### Computed band gap, electron affinity and ionisation energy across films with (100) faces

For each of 12 films with (100) faces, the table gives the band gap, electron affinity and ionisation energy as calculated with RPBE in VASP. All structures were relaxed with PBE before these calculations.

| crystal | crystal structure | film | band gap (eV) | electron affinity (eV) | ionisation energy (eV) |
|---|---|---|---|---|---|
| SiGeO4(100) | C2 | 4.2 Å | 4.189 | 3.84 | 8.029 |
| Al2O3(100) | C2/m | 5.8 Å | 4.208 | 2.63 | 6.839 |
| SnO2(100) | P4_2/nmc | 7.2 Å | 0.395 | 6.18 | 6.578 |
| HfO2(100) | P4_2/nmc | 7.2 Å | 3.745 | 1.94 | 5.688 |
| GaIn4As5(100) | Imm2 | 8.6 Å | 0.899 | 3.94 | 4.843 |
| Si5Ge(100) | I-4m2 | 7.8 Å, H-capped | 1.274 | 3.41 | 4.686 |
| Si2GeC(100) | Pmn2_1 | 8.6 Å | 0.404 | 4.26 | 4.667 |
| Si3GeSn2(100) | Imm2 | 6.2 Å, H-capped | 0.951 | 3.59 | 4.541 |
| Pb6SeS5(100) | C2/m | 12.8 Å | 1.192 | 3.20 | 4.393 |
| LaCuSO(100) | P4/nmm | 4.0 Å | 1.379 | 2.75 | 4.130 |
| CuBiSeO(100) | P4/nmm | 7.9 Å | 0.529 | 3.60 | 4.129 |
| BaZnPF(100) | P4/nmm | 4.2 Å | 1.258 | 2.71 | 3.965 |

Where the electron affinity is larger, the band gap is mostly smaller. SiGeO4(100) and Pb6SeS5(100) run against this: SiGeO4(100) has the larger electron affinity (3.84 eV against 3.20 eV), yet its band gap is larger, 4.189 eV against 1.192 eV. Of the entries, 6 contain oxygen. Their mean band gap is 2.408 eV, compared with 0.996 eV for the others. Values of band gap range from 0.395 eV for SnO2(100) to 4.208 eV for Al2O3(100).